For 12 crystals that contain nitrogen, we calculated minimum optical phonon frequency, maximum zone-centre phonon frequency without LO shift and mean nearest-neighbour distance with PBE+D3(BJ) as implemented in GPAW, and the results are collected below.

| crystal | structure | min. optical phonon at Γ (cm⁻¹) | max. phonon at Γ, no LO shift (cm⁻¹) | mean nearest-neighbour distance (Å) |
|---|---|---|---|---|
| Ca2N | R-3m | 170.2 | 407.60 | 2.413 |
| Zn2NCl | P3m1 | 69.9 | 585.28 | 2.051 |
| ZnSnN2 | R3m | 90.6 | 623.12 | 2.044 |
| Al2PN | R3m | 149.1 | 649.59 | 2.029 |
| Al2PN | P-6m2 | -309.1 | 716.42 | 2.113 |
| ZnGeN2 | R3m | 117.9 | 775.49 | 1.887 |
| ZnSiN2 | R3m | 162.2 | 1007.29 | 1.783 |
| Al2B2AsPN2 | P-6m2 | -106.8 | 1010.72 | 1.854 |
| AlBPN | P-6m2 | 50.8 | 1023.12 | 1.828 |
| B2PN | Cmm2 | 65.9 | 1244.97 | 1.559 |
| B2PN | P-6m2 | -233.1 | 1349.62 | 1.683 |
| Cu4HN | P-43m | 64.9 | 1380.97 | 1.663 |

For most of these crystals, a larger mean nearest-neighbour distance goes along with a lower maximum zone-centre phonon frequency without LO shift. Look at Al2PN (P-6m2) and ZnSnN2 to see that the rule is not strict: Al2PN (P-6m2) has a larger mean nearest-neighbour distance (2.113 Å against 2.044 Å), but a higher maximum zone-centre phonon frequency without LO shift (716.42 cm⁻¹ against 623.12 cm⁻¹). Of all entries, Ca2N has the largest mean nearest-neighbour distance, at 2.413 Å, and B2PN (Cmm2) the smallest, at 1.559 Å. Look at ZnSiN2 1.783 Å, ZnGeN2 1.887 Å, ZnSnN2 2.044 Å: a single element moves down its group, and the mean nearest-neighbour distance goes up every time. A quick reading tip for the table: negative entries are imaginary frequencies, and any imaginary frequency tells us this form of the structure is not stable.